Each row of the table is one of 14 films with (11-20) faces. The columns hold work function and density of states near the Fermi level, and these were computed in GPAW 26.7.0 with SCAN. A different method, PBEsol, was used to relax the structures first.

| crystal | crystal structure | film | work function (eV) | DOS within 0.2 eV of the Fermi level (states/eV per atom) |
|---|---|---|---|---|
| Si2GeC(11-20) | P3m1 | 10.3 Å | 4.5 | 0.2 |
| GaInTe2(11-20) | R-3m | 8.4 Å | 4.7 | 0.4 |
| V2AlC(11-20) | P6_3/mmc | 5.8 Å | 4.0 | 0.5 |
| BeGeAs2(11-20) | R3m | 5.7 Å | 5.5 | 0.3 |
| AlB2(11-20) | – | 8 Å, Al at the surface | 4.9 | 0.2 |
| Al3W2B10(11-20) | – | 8 Å, W at the surface | 5.2 | 0.2 |
| Mg2Al3B10(11-20) | – | 8 Å, Mg at the surface | 4.3 | 0.2 |
| Hf2Ti3W5C10(11-20) | – | 8 Å, Hf at the surface | 4.1 | 0.4 |
| TiWC2(11-20) | – | 8 Å, Ti at the surface | 4.1 | 0.5 |
| TaP(11-20) | WC type | 6.6 Å | 4.2 | 0.4 |
| CaLiAl4Si4(11-20) | – | 8 Å, Li at the surface | 5.0 | 0.4 |
| Ti2SiGe(11-20) | P-6m2 | 7.0 Å | 3.5 | 1.0 |
| CaYAl4Si4(11-20) | – | 8 Å, Y at the surface | 4.0 | 0.5 |
| IrMo(11-20) | WC type | 6.9 Å | 4.4 | 1.0 |

On the whole, a larger work function goes with a lower density of states near the Fermi level in this table. A few crystals may not follow this. Not every pair fits. Compare CaLiAl4Si4(11-20) (work function 5.0 eV, density of states near the Fermi level 0.4 states/eV per atom) with Mg2Al3B10(11-20) (work function 4.3 eV, density of states near the Fermi level 0.2 states/eV per atom). The work function is larger for CaLiAl4Si4(11-20), and yet the density of states near the Fermi level is higher. It helps to look at a subset. Among the crystals, 3 contain titanium. Their mean work function is 3.9 eV, against 4.6 eV for the remaining ones.